Results for films with (100) faces, electron affinity, minimum direct gap and ionisation energy

The table below gives the electron affinity, minimum direct gap and ionisation energy of 10 films with (100) faces, all calculated with HSE06@PBE in GPAW 26.7.0. The geometries come from a prior relaxation with PBEsol.

| crystal | crystal structure | film | electron affinity (eV) | minimum direct gap (eV) | ionisation energy (eV) |
|---|---|---|---|---|---|
| Ga2InAs2P(100) | Imm2 | 4.0 Å | 3.471 | 2.2 | 5.62 |
| CaLi2GeO4(100) | I-42m | 10.3 Å | 3.028 | 5.3 | 8.37 |
| HfSiO4(100) | Pmn2_1 | 7.5 Å | 2.272 | 5.2 | 7.43 |
| SiGeN2O(100) | P2_1 | 9.6 Å | 3.328 | 4.5 | 7.73 |
| ZnCd2SeS2(100) | Imm2 | 4.1 Å | 3.391 | 3.2 | 6.55 |
| Al3SbAs2(100) | Imm2 | 4.1 Å | 3.385 | 2.5 | 5.84 |
| CsSrBr3(100) | Pnma | 8.4 Å | 2.037 | 5.4 | 7.40 |
| Ga2O3(100) | C2/m | 6.0 Å | 4.436 | 4.0 | 8.40 |
| Zn2GeSn2O8(100) | C2/m | 15.6 Å | 5.192 | 3.6 | 8.64 |
| MgSiO3(100) | C2/m | 12.3 Å | 2.622 | 6.6 | 9.10 |

Of the crystals in the table, Zn2GeSn2O8(100) has the largest electron affinity, 5.192 eV, and CsSrBr3(100) the smallest electron affinity, 2.037 eV. As a tendency, a larger electron affinity goes with a smaller minimum direct gap.

An exception is Ga2O3(100): its electron affinity is larger than that of Al3SbAs2(100) (4.436 eV against 3.385 eV), yet its minimum direct gap is larger (4.0 eV against 2.5 eV). The 3 crystals that contain silicon have a mean electron affinity of 2.741 eV. For the others the mean is 3.563 eV.